The table lists the ionisation energy, electron affinity and minimum direct gap of 6 films with (11-20) faces. We calculate all values with AM05 in SIESTA. We first relax all structures with PBE and then carry out the calculations on them.

<table>
<tr><th>crystal</th><th>crystal structure</th><th>film</th><th>ionisation energy (eV)</th><th>electron affinity (eV)</th><th>minimum direct gap (eV)</th></tr>
<tr><td>Al3AsP2(11-20)</td><td>P3m1</td><td>9.9 Å</td><td>5.324</td><td>4.5</td><td>1.02</td></tr>
<tr><td>Si(11-20)</td><td>R-3</td><td>16.5 Å, H-capped</td><td>4.256</td><td>4.0</td><td>0.34</td></tr>
<tr><td>TiSi3C4(11-20)</td><td>P3m1</td><td>6.3 Å</td><td>4.678</td><td>3.6</td><td>1.03</td></tr>
<tr><td>AlGa2InAs4(11-20)</td><td>R3m</td><td>4.1 Å</td><td>5.201</td><td>3.4</td><td>1.89</td></tr>
<tr><td>Mg4CdSe5(11-20)</td><td>R3m</td><td>6.4 Å</td><td>5.699</td><td>3.3</td><td>2.45</td></tr>
<tr><td>Li3LaSeC(11-20)</td><td>P3m1</td><td>10.1 Å</td><td>2.578</td><td>1.3</td><td>1.38</td></tr>
</table>

Al3AsP2(11-20) has the largest electron affinity in the table (4.5 eV), and Li3LaSeC(11-20) has the smallest electron affinity (1.3 eV). Crystals with a larger minimum direct gap tend to have a smaller electron affinity. Compared with Si(11-20), Al3AsP2(11-20) goes against the trend. It has a larger minimum direct gap, 1.02 eV instead of 0.34 eV, and still its electron affinity of 4.5 eV is larger than the 4.0 eV of Si(11-20).